Using the unnamed code and PBEsol, the maximum atomic spin moment and Fermi velocity were calculated for 7 crystals of three elements, as listed in the table below. Each crystal structure had first been relaxed with PBE, and these calculations build on that. Keep in mind that the mean atomic mass comes straight from the formula, not from the calculations.

| crystal | max. spin moment of an atom (μB) | mean Fermi velocity (×10⁵ m/s) | mean atomic mass (u) |
|---|---|---|---|
| FeNiPt (I4mm) | 3.0 | 2.89 | 103.21 |
| MnCo2Pt (Pmm2) | 3.0 | 1.97 | 91.97 |
| MnCo2Pd (P4mm) | 3.4 | 3.04 | 69.81 |
| MnCo2Ni (Pmm2) | 2.2 | 1.81 | 57.87 |
| FeCoNi (I4mm) | 2.7 | 1.79 | 57.82 |
| Fe2CoNi (Cm) | 2.6 | 2.61 | 57.33 |
| MnFeNi (I4mm) | 2.2 | 2.26 | 56.49 |

Crystals with a larger maximum atomic spin moment mostly have a higher mean atomic mass as well. It does not hold for MnCo2Pd and FeNiPt. Here the crystal with the larger maximum atomic spin moment, MnCo2Pd (3.4 μB against 3.0 μB), is also the one whose mean atomic mass is lower (69.81 u against 103.21 u).